**Effective electron mass and band gap of crystals of three elements**

For 9 crystals of three elements, we compute the effective electron mass and band gap with TASK, using GPAW, and collect the results in the table below. We first relax all structures with r2SCAN and then carry out the calculations on them. The column for mean atomic mass needs no calculation, since the formula alone determines it.

| crystal | electron mass (mₑ) | band gap (eV) | mean atomic mass (u) |
|---|---|---|---|
| SrZrO3 (cubic perovskite) | 0.540 | 4.629 | 45.37 |
| Ba3MgO4 (Pm-3m) | 0.370 | 2.783 | 62.54 |
| TiSiO4 (P2_1/c) | 1.627 | 2.337 | 23.32 |
| CaSiP2 (I-42d) | 0.625 | 2.173 | 32.53 |
| ZrRuTe (half-Heusler) | 0.408 | 1.726 | 106.63 |
| MgGeO2 (R-3m) | 0.530 | 1.516 | 32.23 |
| TaRuAs (half-Heusler) | 0.322 | 1.133 | 118.98 |
| HfRuTe (half-Heusler) | 0.170 | 0.863 | 135.72 |
| Sr3SiO (Pm-3m) | 0.126 | 0.664 | 61.39 |

The effective electron mass and the band gap mostly rise together: a larger effective electron mass usually comes with a larger band gap. The trend breaks for TiSiO4 and SrZrO3. Although the effective electron mass of TiSiO4 is larger (1.627 mₑ, compared with 0.540 mₑ for SrZrO3), the band gap of TiSiO4 is smaller (2.337 eV, compared with 4.629 eV).